Outward shift of the neighbours and maximum gap near the Fermi level for a set of point defects in crystals that contain tin

This table holds 11 point defects in crystals that contain tin. Each row gives the outward shift of the neighbours and maximum gap near the Fermi level, calculated with LDA in VASP.

| crystal | crystal structure | defect | mean outward shift of neighbours (Å) | max. gap near the Fermi level (eV) |
|---|---|---|---|---|
| ZrSnS4 | Imma | Zr vacancy, cell of 23 atoms | -0.01 | 0.410 |
| ScSnSbTe4 | – | Sn-on-Sb antisite, sheet, cell of 28 atoms | 0.02 | 0.533 |
| NaSnP | P6_3mc | Na vacancy, cell of 23 atoms | 0.03 | 0.540 |
| SnC | zinc blende | Sn vacancy, cell of 31 atoms | 0.18 | 0.557 |
| RbKSn2O3 | R-3m | K vacancy, cell of 27 atoms | 0.18 | 1.091 |
| Si4SnC5 | Cm | C vacancy (site 3 of 5), cell of 29 atoms | 0.01 | 1.136 |
| SnO2 | P4_2/mnm | Sn vacancy, +3% biaxial strain in the (001) plane, cell of 23 atoms | 0.11 | 1.194 |
| Mg2SiSnN4 | I-4 | Mg vacancy (site 2 of 2), cell of 31 atoms | 0.18 | 1.762 |
| HfSnO4 | P2_1/m | Hf vacancy, cell of 23 atoms | 0.15 | 1.987 |
| SnSiO4 | P-42_1m | Sn-on-Si antisite, cell of 24 atoms | 0.17 | 2.512 |
| Hf3SnO8 | P3m1 | O vacancy (site 4 of 4), cell of 35 atoms | -0.34 | 3.259 |

The O vacancy in Hf3SnO8 has the largest maximum gap near the Fermi level in the table, at 3.259 eV. The Zr vacancy in ZrSnS4 has the smallest, at 0.410 eV. We find no clear link between the outward shift of the neighbours and the maximum gap near the Fermi level in these crystals. The mean maximum gap near the Fermi level is 2.009 eV for the 5 crystals that contain oxygen and 0.823 eV for all others.